We calculated the mean nearest-neighbour distance, surface energy and density of states near the Fermi level of 11 films with (110) faces with LDA, using SIESTA. The results are collected in the table.

| crystal | crystal structure | film | mean nearest-neighbour distance (Å) | surface energy (J/m²) | DOS within 0.2 eV of the Fermi level (states/eV per atom) |
|---|---|---|---|---|---|
| HfTaC2(110) | P4/mmm | 6.8 Å | 2.190 | 2.03 | 0.266 |
| Cu(110) | fcc | 13.9 Å | 2.453 | 2.48 | 0.269 |
| ZnCdPt2(110) | P4/mmm | 6.1 Å | 2.616 | 2.04 | 0.283 |
| NbC(110) | zinc blende | 8.6 Å | 2.030 | 2.43 | 0.408 |
| MgAu(110) | CsCl type | 4.6 Å | 2.771 | 1.30 | 0.438 |
| NbO(110) | Pm-3m | 9.9 Å | 2.006 | 3.08 | 0.599 |
| Sn(110) | fcc | 8.5 Å | 3.141 | 0.54 | 0.606 |
| Ti2C(110) | Fd-3m | 6.4 Å | 2.053 | 2.41 | 0.790 |
| Fe2PdPt(110) | Pmmm | 4.3 Å | 2.474 | 2.36 | 0.944 |
| FeNi(110) | P4/mmm | 5.2 Å | 2.399 | 3.37 | 1.032 |
| CoNiPd2(110) | Pmmm | 8.5 Å | 2.463 | 2.24 | 1.390 |

As a rule, the surface energy is lower where the mean nearest-neighbour distance is larger, though the rule is not strict. One exception is Fe2PdPt(110). Its mean nearest-neighbour distance is larger than that of HfTaC2(110) (2.474 Å against 2.190 Å), and still its surface energy, at 2.36 J/m², is higher than that of HfTaC2(110), at 2.03 J/m².

FeNi(110) and NbC(110) form a further exception. Of the two, FeNi(110) has the larger mean nearest-neighbour distance, 2.399 Å versus 2.030 Å for NbC(110). Its surface energy, however, is higher: 3.37 J/m² for FeNi(110) and 2.43 J/m² for NbC(110). The largest mean nearest-neighbour distance in the table belongs to Sn(110), at 3.141 Å. The smallest belongs to NbO(110), at 2.006 Å.